Listed here are 8 crystals that contain ruthenium with their maximum zone-centre phonon frequency without LO shift, net spin moment per atom, degree of spin polarisation near the Fermi level and elastic constant C12, calculated at the PBEsol level using the unnamed code.

```
crystal            max. phonon at Γ, no LO shift (cm⁻¹)  net moment per atom (μB)  degree of spin polarisation (%)  C12 (GPa)
Sr2ScRuO6 (Fm-3m)                                 818.6                      0.24                             24.8         84
Ba2SrRuO6 (R-3)                                   727.7                      0.20                             90.0        110
Ba2RuSnO6 (Fm-3m)                                 724.0                      0.21                             90.0         85
Ni2Ru2SiGe (P4mm)                                 414.0                      0.23                             21.7        253
TiAlRu (I4mm)                                     386.6                      0.22                              2.9        118
CrCoRuSi (F-43m)                                  306.5                      0.75                             99.4        238
Fe2RuSn (F-43m)                                   232.9                      1.29                             45.8        176
TaRuGe2 (Heusler)                                 187.6                      0.32                              3.9        176
```

- At 253 GPa, the elastic constant C12 of Ni2Ru2SiGe is the highest in the set. The lowest elastic constant C12 belongs to Sr2ScRuO6, with 84 GPa.
- Crystals with a higher maximum zone-centre phonon frequency without LO shift mostly have a lower elastic constant C12.
- Ni2Ru2SiGe does not fit this tendency: its maximum zone-centre phonon frequency without LO shift is higher than that of Fe2RuSn (414.0 cm⁻¹ against 232.9 cm⁻¹), yet its elastic constant C12 is higher (253 GPa against 176 GPa).
- Averaged over the 3 crystals that contain oxygen, the elastic constant C12 is 93 GPa. For the rest of the table, the mean is 192 GPa.